## Table of transverse speed of sound, density, mean nearest-neighbour distance and Poisson's ratio: crystals of space group P3m1 that contain phosphorus

The table lists the transverse speed of sound, density, mean nearest-neighbour distance and Poisson's ratio of 14 crystals of space group P3m1 that contain phosphorus, calculated with GFN1-xTB in tblite.

| crystal | transverse speed of sound (km/s) | density (g/cm³) | mean nearest-neighbour distance (Å) | Poisson's ratio |
|---|---|---|---|---|
| In3AsP2 | 2.06 | 4.9 | 2.59 | 0.349 |
| AlIn2AsP2 | 2.22 | 4.4 | 2.49 | 0.345 |
| GaIn2P3 | 2.60 | 4.4 | 2.50 | 0.315 |
| Ga2InP3 | 2.92 | 4.1 | 2.44 | 0.289 |
| AlGa2In3P6 | 2.75 | 4.0 | 2.48 | 0.310 |
| Al2GaIn3P6 | 2.82 | 3.8 | 2.47 | 0.310 |
| Al8As7P | 2.80 | 3.7 | 2.40 | 0.312 |
| Al3As2P | 3.04 | 3.4 | 2.39 | 0.303 |
| Al5GaAs3P3 | 3.15 | 3.3 | 2.40 | 0.290 |
| Al3BAs2P2 | 3.37 | 3.3 | 2.26 | 0.304 |
| AlB3AsP3 | 4.92 | 3.3 | 2.06 | 0.232 |
| B8P7N | 7.05 | 3.0 | 1.86 | 0.175 |
| Al6AsP5 | 3.75 | 2.5 | 2.40 | 0.280 |
| Al8AsP7 | 3.84 | 2.5 | 2.40 | 0.276 |

- Of all entries, B8P7N reaches the highest transverse speed of sound (7.05 km/s) and In3AsP2 the lowest (2.06 km/s).
- In most pairs, the crystal with the higher transverse speed of sound has the lower Poisson's ratio.
- The tendency fails for Al3BAs2P2 and Ga2InP3. Although Al3BAs2P2 has the higher transverse speed of sound, 3.37 km/s against 2.92 km/s, its Poisson's ratio of 0.304 is higher than the 0.289 of Ga2InP3.
- The 3 crystals that contain boron have a mean transverse speed of sound of 5.11 km/s, the others one of 2.90 km/s.